We calculated the band gaps for 6 crystals that contain nitrogen with DD-r2SCANH in the unnamed plane-wave code, and the results are listed below. A different method, rVV10, was used earlier to relax the crystal structures. One column is different from the rest: the mean atomic mass follows from the formula and is not a calculated result.

<table>
<tr><th>crystal</th><th>structure</th><th>mean atomic mass (u)</th><th>band gap (eV)</th></tr>
<tr><td>Na2C2SN2O</td><td>Pm</td><td>18.3</td><td>7.0</td></tr>
<tr><td>Cu2C2SN2O</td><td>Pm</td><td>28.4</td><td>4.0</td></tr>
<tr><td>AgCNO</td><td>P2_1/m</td><td>37.5</td><td>5.7</td></tr>
<tr><td>Ag2C2SN2O</td><td>Pm</td><td>39.5</td><td>4.2</td></tr>
<tr><td>AgCSN</td><td>P2_1/m</td><td>41.5</td><td>4.1</td></tr>
<tr><td>Au2C2SN2O</td><td>Pm</td><td>61.8</td><td>3.4</td></tr>
</table>

There is a tendency here: a larger band gap usually goes along with a lower mean atomic mass. The trend is not followed by Ag2C2SN2O and Cu2C2SN2O. The band gap of Ag2C2SN2O is larger (4.2 eV, against 4.0 eV for Cu2C2SN2O), while the mean atomic mass of Ag2C2SN2O, at 39.5 u, is higher than the 28.4 u of Cu2C2SN2O.